For 18 crystals of three elements, the longitudinal speed of sound, elastic constant C44 and density were calculated with MACE-MPA-0 using MACE 0.3.16 and are given below. The mean atomic mass listed in the table is obtained from the formula alone.

| crystal | structure | longitudinal speed of sound (km/s) | mean atomic mass (u) | C44 (GPa) | density (g/cm³) |
|---|---|---|---|---|---|
| Si7SnC8 | F-43m | 10.0 | 26 | 189.4 | 3.824 |
| Y3ScB8 | P6/mmm | 8.6 | 33 | 125.5 | 4.811 |
| CoRu2Sn | Heusler | 5.3 | 95 | 113.5 | 10.789 |
| Ce2TiO6 | P-3m1 | 6.6 | 47 | 109.9 | 6.410 |
| Al2CuIr | P4/mmm | 5.3 | 77 | 98.6 | 9.608 |
| Ru4Si3Sn | R3 | 5.7 | 76 | 87.3 | 8.750 |
| FeAuPt2 | P4/mmm | 4.1 | 161 | 79.8 | 17.263 |
| TaNbMo6 | P4/mmm | 6.3 | 106 | 74.4 | 10.813 |
| CoNi2Cu | R3m | 5.8 | 60 | 69.9 | 8.923 |
| Hf2Ti2N3 | R3m | 6.1 | 71 | 67.7 | 9.742 |
| LuScO3 | R-3c | 5.7 | 54 | 59.2 | 6.590 |
| Lu2MgAl | Heusler | 3.8 | 100 | 55.7 | 7.064 |
| ScGaO3 | R3 | 7.1 | 33 | 50.0 | 4.724 |
| LiMnS2 | R-3m | 4.9 | 31 | 26.2 | 3.278 |
| CoNiSn4 | P4/mmm | 3.9 | 99 | 24.9 | 8.112 |
| SrSnPb | P6_3/mmc | 2.6 | 138 | 19.8 | 6.621 |
| NiAuSn | I4/mmm | 3.2 | 125 | 13.2 | 11.641 |
| YZnPt | I4mm | 3.5 | 116 | 6.4 | 9.778 |

The highest longitudinal speed of sound in the table is found for Si7SnC8 (10.0 km/s), the lowest for SrSnPb (2.6 km/s). In most cases, the longitudinal speed of sound is lower where the mean atomic mass is higher. An exception is formed by TaNbMo6 and LiMnS2: TaNbMo6 has the higher mean atomic mass (106 u against 31 u), yet its longitudinal speed of sound is higher (6.3 km/s against 4.9 km/s). The 3 crystals that contain scandium have a mean longitudinal speed of sound of 7.1 km/s, against 5.1 km/s for the remaining ones.